Minimum direct gaps for a set of crystals of three elements

This table gives minimum direct gaps for 14 crystals of three elements. None of these values are measured. They come from PBEsol+D3 calculations carried out in GPAW 26.7.0. We took the structures as relaxed with PBE and did not relax them again. The mean atomic mass in the table is not a result of the calculations. It follows directly from the formula.

```
crystal             minimum direct gap (eV)  mean atomic mass (u)
CdZnS2 (R3m)                           1.12                  60.5
Al2TeO6 (P4_2/mnm)                     1.72                  30.8
Si2As2O (Cmc2_1)                       1.44                  44.4
LiBeBi (P6_3/mmc)                      1.44                  75.0
AlGa5N6 (P3m1)                         2.02                  38.3
ZnSnO3 (C2/m)                          0.63                  46.4
CaMgC4 (Cm)                            2.89                  18.7
Si2P2O (Cmc2_1)                        1.73                  26.8
AlGa5P6 (P3m1)                         1.32                  46.8
Zn2CdTe3 (P3m1)                        0.63                 104.3
Si3GeO8 (C2)                           4.64                  23.7
AlGa5As6 (P3m1)                        0.31                  68.8
Li5AuCl6 (R3)                          2.60                  37.0
SiSb2O7 (P6_3/m)                       1.78                  38.4
```

Crystals with a higher mean atomic mass mostly have a smaller minimum direct gap, though this is a tendency and not a strict rule. LiBeBi and ZnSnO3 go against this trend. LiBeBi has the higher mean atomic mass of the two (75.0 u against 46.4 u), yet its minimum direct gap (1.44 eV) is larger than that of ZnSnO3 (0.63 eV).